Computed substitution energy and change in volume per atom for point defects in crystals that contain hafnium

This brief covers 16 point defects in crystals that contain hafnium. Their substitution energy and change in volume per atom, as listed in the table, were calculated with PBEsol in VASP 6.6.1.

```
crystal	crystal structure	defect	substitution energy (eV)	change in volume (%)
HfSn3O8	Pmmm	Pd-doped, cell of 24 atoms	4.32	-1.8
HfZn2	cubic Laves	Ti-doped, cell of 24 atoms	0.13	-1.0
ZrHfTi2N4	I4/mmm	Mo-doped, cell of 32 atoms	2.95	-1.0
Zr2Hf2C3N	R-3m	Mo-doped, cell of 32 atoms	2.90	-1.0
Zr3HfO8	P-4m2	Nb-doped, cell of 48 atoms	3.34	-0.4
Ba2HfTiO6	Fm-3m	K-doped, cell of 40 atoms	4.18	-0.3
Sr3HfTi2O9	Cmmm	Ga-doped, cell of 30 atoms	5.75	0.1
HfTiCN	P4mm	O-doped, cell of 32 atoms	-1.73	0.2
Hf2Sn2TeS7	Cm	Zr-doped, cell of 24 atoms	0.05	0.3
HfTi3Be4Si4	P2/m	Nb-doped, cell of 24 atoms	0.26	0.4
Hf2Ta2NbC5	C2/m	B-doped, cell of 30 atoms	0.20	0.6
Hf6C5	C2/m	B-doped, cell of 33 atoms	1.29	0.7
HfPN3	Amm2	Si-doped, cell of 30 atoms	-0.29	1.0
HfCo2Si2	I4/mmm	Ru-doped, cell of 25 atoms	0.36	1.8
HfTiO4	Pmc2_1	Sc-doped, cell of 24 atoms	1.68	3.7
HfTi3N4	R-3m	Pb-doped, cell of 32 atoms	9.03	4.7
```

Of all entries, the substitution energy is highest for Pb-doped HfTi3N4, at 9.03 eV, and lowest for O-doped HfTiCN, at -1.73 eV. Within this set, the change in volume per atom shows no consistent dependence on the substitution energy. For the 5 crystals that contain oxygen, the substitution energy averages 3.85 eV. The remaining crystals average 1.38 eV. Only neutral defects are treated here, and the energies assume exchange of atoms with the pure elements.